**Films that contain aluminium compared by density of states near the Fermi level and work function**

We calculated the density of states near the Fermi level and work function of 12 films that contain aluminium with LDA, using VASP, and list them in the table. The geometries were taken from an earlier relaxation with PBEsol, a method different from the one used here.

\begin{tabular}{lrrrr}
\hline
crystal & crystal structure & film & DOS within 0.2 eV of the Fermi level (states/eV per atom) & work function (eV) \\
\hline
TiAlRu2(110) & Heusler & 12.8 Å & 0.721 & 4.907 \\
SrAl2(11-20) & P6/mmm & 9.3 Å & 0.735 & 3.831 \\
Al2GaCo3(110) & P4/mmm & 8.0 Å & 0.772 & 5.112 \\
Al2PN(11-20) & R-3m & 4.7 Å & 0.317 & 4.980 \\
AlNi3(311) & Cu3Au type & 6.4 Å & 1.180 & 4.816 \\
Al4NiRu(11-20) & R-3m & 6.1 Å & 0.521 & 4.584 \\
ScAl3(111) & Cu3Au type & 7.1 Å & 0.580 & 4.415 \\
Al6Ga(100) & C2/m & 14.1 Å & 0.428 & 4.151 \\
Al12W(001) & Im-3 & 11.3 Å & 0.402 & 4.232 \\
Sc3Al(111) & Cu3Au type & 10.1 Å & 1.586 & 3.912 \\
TaAl2Pt(010) & Pmc2\_1 & 17.0 Å & 0.665 & 4.285 \\
Al5NiCuPt2(11-20) & P3m1 & 8.1 Å & 0.525 & 4.771 \\
\hline
\end{tabular}

The density of states near the Fermi level does not follow the work function in any clear way here.